Below are defect formation energy, outward shift of the neighbours and maximum shift of a host atom for 16 point defects in crystals that contain zinc. All numbers come from PBEsol calculations run in VASP 6.6.1.

```
crystal     crystal structure                                                                       defect  defect formation energy (eV)  mean outward shift of neighbours (Å)  max. shift of a host atom (Å)
ZnH8Br2N4                C2/m                                           N-on-Br antisite, cell of 30 atoms                          5.99                                   0.3                           1.10
MgZnSiO4           I2_12_12_1                                                 Zn vacancy, cell of 27 atoms                          6.59                                   0.2                           0.37
MgZn4CdO6                P3m1                                    O vacancy (site 3 of 6), cell of 35 atoms                          3.89                                  -0.2                           0.33
Zn5CdS6                  P3m1                                   Zn vacancy (site 3 of 5), cell of 35 atoms                          4.00                                  -0.1                           0.28
ZnCuO2                   Pmma                                          Cu-on-Zn antisite, cell of 32 atoms                          0.97                                   0.0                           0.25
MgZn4O5                    Cm                                    O vacancy (site 3 of 5), cell of 29 atoms                          3.81                                  -0.2                           0.23
MgZn3O4                    Pm                                   Zn vacancy (site 2 of 3), cell of 31 atoms                          5.84                                   0.2                           0.23
Mg2Zn3SeS4                R3m                          Mg vacancy (next to 3 S and 1 Se), cell of 29 atoms                          5.43                                  -0.2                           0.20
MgZn2CdS4                P3m1                                   Zn vacancy (site 1 of 2), cell of 31 atoms                          4.17                                   0.0                           0.15
ZnWO4                    P2/c                                           W-on-Zn antisite, cell of 24 atoms                          1.98                                  -0.1                           0.14
Zn5HgTe6                 P3m1                            Zn-on-Te antisite (site 3 of 6), cell of 36 atoms                          3.34                                  -0.1                           0.11
MgZnSe2                  P3m1                            Zn-on-Mg antisite (site 2 of 3), cell of 36 atoms                          1.10                                  -0.1                           0.11
ZnAlGaO4                  R3m                                          Ga-on-Zn antisite, cell of 28 atoms                          0.25                                  -0.1                           0.10
Zn2SeS                  P-4m2  Se-on-S antisite, −0.8% biaxial strain in the (001) plane, cell of 32 atoms                          0.31                                   0.1                           0.09
ZnPd6Pb                P4/mmm                                          Pd-on-Pb antisite, cell of 32 atoms                          1.04                                   0.0                           0.06
MgZnO2                   P3m1                                          Zn-on-Mg antisite, cell of 36 atoms                          2.44                                   0.0                           0.02
```

Between the Ga-on-Zn antisite in ZnAlGaO4 (0.25 eV) and the Zn vacancy in MgZnSiO4 (6.59 eV) lies the whole spread of defect formation energy in this table. In general, defect formation energy and maximum shift of a host atom go up together here, with a few departures. The Zn-on-Te antisite in Zn5HgTe6 and the Cu-on-Zn antisite in ZnCuO2 go against this: the Zn-on-Te antisite in Zn5HgTe6 has the higher defect formation energy (3.34 eV against 0.97 eV), yet its maximum shift of a host atom is smaller, 0.11 Å against 0.25 Å. A further exception: the Zn vacancy in MgZn3O4 has the higher defect formation energy (5.84 eV against 3.89 eV for the O vacancy in MgZn4CdO6), but its maximum shift of a host atom (0.23 Å) is smaller than the 0.33 Å of the O vacancy in MgZn4CdO6. Splitting the table, the 8 crystals that contain magnesium give a mean defect formation energy of 4.16 eV, and the remaining ones 2.23 eV. Energies below refer to neutral defects and to atoms exchanged with the pure elements.